## Calculated Fermi velocity and density of states near the Fermi level of crystals of space group Pmm2

Calculations with LDA in SIESTA give the Fermi velocity and density of states near the Fermi level for the 15 crystals of space group Pmm2 in the table below. Before these calculations, the structures were relaxed with a different method, PBE. The mean atomic mass is not a result of the calculations. It follows directly from the formula of each crystal.

```
crystal   mean Fermi velocity (×10⁵ m/s)  DOS within 0.2 eV of the Fermi level (states/eV per atom)  mean atomic mass (u)
MnCo2Ni                            1.677                                                       1.63                    58
MnCo2Pt                            1.845                                                       1.56                    92
MnCo2Au                            2.268                                                       0.94                    92
MnNi2Au                            2.296                                                       0.99                    92
MnFe2Au                            2.570                                                       0.97                    91
YHf2Ta                             2.613                                                       1.01                   157
MnAuIr2                            2.658                                                       1.00                   159
FeCoNi2                            2.690                                                       0.96                    58
Hf2SiC                             2.843                                                       0.39                    99
CoNiSn2                            2.890                                                       0.63                    89
NiCuIrRu                           3.039                                                       1.00                   104
Ta2SiC                             3.138                                                       0.58                   100
TiVCu2                             3.350                                                       0.78                    56
TiCu2W                             3.782                                                       0.81                    90
TiNbCu2                            3.783                                                       0.74                    67
```

On the whole, the density of states near the Fermi level is lower where the Fermi velocity is higher, although this is a tendency and not a strict rule. TiCu2W and Hf2SiC go against this. Although TiCu2W has the higher Fermi velocity of the two (3.782 ×10⁵ m/s and 2.843 ×10⁵ m/s), its density of states near the Fermi level of 0.81 states/eV per atom is higher than the 0.39 states/eV per atom of Hf2SiC. Of all the crystals in the table, TiNbCu2 has the highest Fermi velocity, 3.783 ×10⁵ m/s, and MnCo2Ni the lowest, 1.677 ×10⁵ m/s. The 3 crystals that contain titanium have a mean Fermi velocity of 3.638 ×10⁵ m/s, the others one of 2.544 ×10⁵ m/s.